The rows hold 8 point defects in crystals that contain calcium. Their maximum shift of a host atom and defect formation energy are calculated values, obtained with SevenNet-l3i5 in SevenNet.

```
crystal    crystal structure                               defect  max. shift of a host atom (Å)  defect formation energy (eV)
Ca3PbF8               P4/mmm     F interstitial, cell of 25 atoms                          1.436                          -0.8
CsCaF3      cubic perovskite         Ca vacancy, cell of 34 atoms                          0.316                          12.2
CaSO4                  F-43m          O vacancy, cell of 23 atoms                          0.363                           3.0
CaCuO2                P4/mmm  Ca-on-Cu antisite, cell of 32 atoms                          0.222                          -2.8
CaRh2            cubic Laves  Rh-on-Ca antisite, cell of 24 atoms                          0.157                           2.8
CaMg2Bi2               P-3m1    Bi interstitial, cell of 31 atoms                          2.004                           1.8
Ca2PtO4                 Pbam  Pt-on-Ca antisite, cell of 28 atoms                          0.263                           6.1
CaHf2PbO6               Imm2  Ca-on-Pb antisite, cell of 40 atoms                          0.181                          -4.1
```

No clear link between maximum shift of a host atom and defect formation energy appears here. The mean maximum shift of a host atom is 0.257 Å for the 4 crystals that contain oxygen, and 0.978 Å for the rest.

The defects are neutral. Their energies are for atoms exchanged with the pure elements.